With PBE+D3(BJ) in CP2K, the minimum direct gaps were calculated for 8 crystals of two elements. The table collects the results. Before these calculations, the crystal structures had been relaxed with PBE. The column for mean atomic mass comes straight from the formula of each crystal, not from the calculations.

<table>
<tr><th>crystal</th><th>mean atomic mass (u)</th><th>minimum direct gap (eV)</th></tr>
<tr><td>SiO2 (P3_221)</td><td>20</td><td>6.90</td></tr>
<tr><td>Si3N4 (P31c)</td><td>20</td><td>4.78</td></tr>
<tr><td>Al2O3 (R3m)</td><td>20</td><td>4.03</td></tr>
<tr><td>La2O3 (Pbcn)</td><td>65</td><td>3.90</td></tr>
<tr><td>AlCl3 (Cmcm)</td><td>33</td><td>2.98</td></tr>
<tr><td>ZnS (zinc blende)</td><td>49</td><td>1.97</td></tr>
<tr><td>Li3Sb (P6_3/mmc)</td><td>36</td><td>1.85</td></tr>
<tr><td>BaSi2 (Pnma)</td><td>64</td><td>0.91</td></tr>
</table>

Across the table, a lower mean atomic mass is mostly found in crystals whose minimum direct gap is larger. For La2O3 and Li3Sb the tendency is reversed: minimum direct gap 3.90 eV against 1.85 eV, mean atomic mass 65 u against 36 u, so La2O3 has the larger minimum direct gap but the higher mean atomic mass. At the top end of the minimum direct gap range stands SiO2 with 6.90 eV. The bottom end is BaSi2 with 0.91 eV. Averaged over the 3 crystals that contain oxygen, the minimum direct gap is 4.94 eV, against 2.50 eV for the rest.